### Calculated volume per atom and maximum zone-centre phonon frequency without LO shift for crystals that contain magnesium

For 10 crystals that contain magnesium we calculated volume per atom and maximum zone-centre phonon frequency without LO shift with r2SCAN+D3(BJ)-ATM, using the unnamed code, and collected the results in the table.

```
crystal           structure  volume per atom (Å³)  max. phonon at Γ, no LO shift (cm⁻¹)
Mg3ZnTe4              P-43m                 32.00                                   280
MgCdSn2P4               I-4                 24.96                                   370
MgSiAs2               I-42d                 23.10                                   398
MgCl2                  R-3m                 22.27                                   351
MgZn3S4                P3m1                 20.09                                   399
CsMgF3     cubic perovskite                 14.62                                   311
KMgF3      cubic perovskite                 12.50                                   486
NaMgF3     cubic perovskite                 11.64                                   572
MgGeN2                I-42d                 11.64                                   761
MgGeO3                 Cmcm                  9.03                                   760
```

In most pairs, the crystal with the higher maximum zone-centre phonon frequency without LO shift has the smaller volume per atom. Compare MgSiAs2 with CsMgF3. With 398 cm⁻¹, MgSiAs2 has a higher maximum zone-centre phonon frequency without LO shift than CsMgF3 (311 cm⁻¹), and still its volume per atom of 23.10 Å³ is larger than that of CsMgF3, which is 14.62 Å³.